For 13 crystals of space group R32 that contain bismuth I computed the lattice parameter c and density using r2SCAN as implemented in the unnamed plane-wave code. The values are collected below. Unlike the other columns, the mean atomic mass needs no calculation, since the formula fixes it.

\begin{tabular}{lrrr}
\hline
crystal & c (Å) & density (g/cm³) & mean atomic mass (u) \\
\hline
ScBiO3 & 14.8160 & 7.2 & 60.39 \\
AlBiO3 & 14.0204 & 7.8 & 56.79 \\
ScAl2BiO6 & 12.7622 & 6.6 & 40.39 \\
In5Au6Bi & 16.7320 & 11.9 & 163.74 \\
LaSc2BiO6 & 13.8330 & 6.7 & 53.38 \\
LaIn2BiO6 & 14.0482 & 8.0 & 67.35 \\
NaLiBi2O6 & 14.0803 & 7.2 & 54.39 \\
LaTi2BiO6 & 13.0783 & 7.3 & 53.96 \\
YAl2BiO6 & 12.8087 & 7.1 & 44.78 \\
CrBiO3 & 14.0641 & 8.0 & 61.79 \\
LaAl2BiO6 & 13.0443 & 7.6 & 49.78 \\
TiAl2BiO6 & 12.8420 & 6.7 & 40.68 \\
InAu6Bi5 & 16.7549 & 12.9 & 195.13 \\
\hline
\end{tabular}

InAu6Bi5 has the largest lattice parameter c in the table, 16.7549 Å, and ScAl2BiO6 the smallest, 12.7622 Å. As a rule, a larger lattice parameter c goes with a higher mean atomic mass in this table.

ScBiO3 does not fit this: its lattice parameter c is larger than that of LaIn2BiO6 (14.8160 Å against 14.0482 Å), yet its mean atomic mass is lower (60.39 u against 67.35 u). Averaged over the 3 crystals that contain indium, the lattice parameter c is 15.8450 Å. For the rest it is 13.5349 Å.